**Table of ionisation energy, band gap and electron affinity across films that contain silicon**

For 7 films that contain silicon we calculated the ionisation energy, band gap and electron affinity with PBEsol, using GPAW. The results are collected in the table below.

| crystal | crystal structure | film | ionisation energy (eV) | band gap (eV) | electron affinity (eV) |
|---|---|---|---|---|---|
| SiC(110) | zinc blende | 4.6 Å, H-capped | 5.2 | 2.5 | 2.7 |
| Mg2Si3GeN6(110) | – | 10 Å, Ge at the surface | 5.5 | 2.1 | 3.4 |
| Si2GeN4(100) | P2_1/m | 13.5 Å | 6.9 | 1.3 | 5.7 |
| Si2Ge(001) | C2/m | 10.0 Å, H-capped | 4.9 | 1.2 | 3.7 |
| SiGe(010) | Imm2 | 7.9 Å, H-capped | 4.5 | 1.0 | 3.5 |
| SiGe2(100) | C2/m | 17.8 Å, H-capped | 4.3 | 0.7 | 3.6 |
| Si2Sn(101) | I4_1/amd | 12.0 Å, H-capped | 4.3 | 0.5 | 3.8 |

The largest band gap in the table belongs to SiC(110), and the smallest band gap belongs to Si2Sn(101). Sorting by ionisation energy and by band gap gives broadly similar orders, since crystals with a higher ionisation energy tend to have a larger band gap. A counterexample: Si2GeN4(100) (ionisation energy 6.9 eV, band gap 1.3 eV) and SiC(110) (ionisation energy 5.2 eV, band gap 2.5 eV). The ionisation energy of Si2GeN4(100) is higher, yet its band gap is smaller.